Below you find the elastic constant C44, elastic constant C33 and density of 7 crystals of three elements. None of these values were measured. They were calculated with SevenNet-l3i5 in SevenNet 0.13.0.

| crystal | structure | C44 (GPa) | C33 (GPa) | density (g/cm³) |
|---|---|---|---|---|
| ZrHfN2 | P4/mmm | 93.7 | 489.10 | 10.3 |
| Co2NiSn | P4/mmm | 85.2 | 202.60 | 9.4 |
| Ti2NbN3 | P-3m1 | 141.3 | 415.01 | 6.3 |
| ScNbC2 | R-3m | 146.2 | 397.58 | 5.6 |
| AlB6Sb7 | R3 | 43.0 | 159.60 | 5.6 |
| Sc2ZnSi | P4/mmm | 41.3 | 107.73 | 4.3 |
| Sr2SbCl | P4/mmm | 4.1 | 35.40 | 4.0 |

Now compare the elastic constant C33 with the density. Crystals with a higher elastic constant C33 mostly have a higher density as well. This is a tendency, not a strict rule. Not every crystal follows this trend. Compare Ti2NbN3 with Co2NiSn. Ti2NbN3 has the higher elastic constant C33 of the two, 415.01 GPa against 202.60 GPa. Yet its density is lower, 6.3 g/cm³ against 9.4 g/cm³.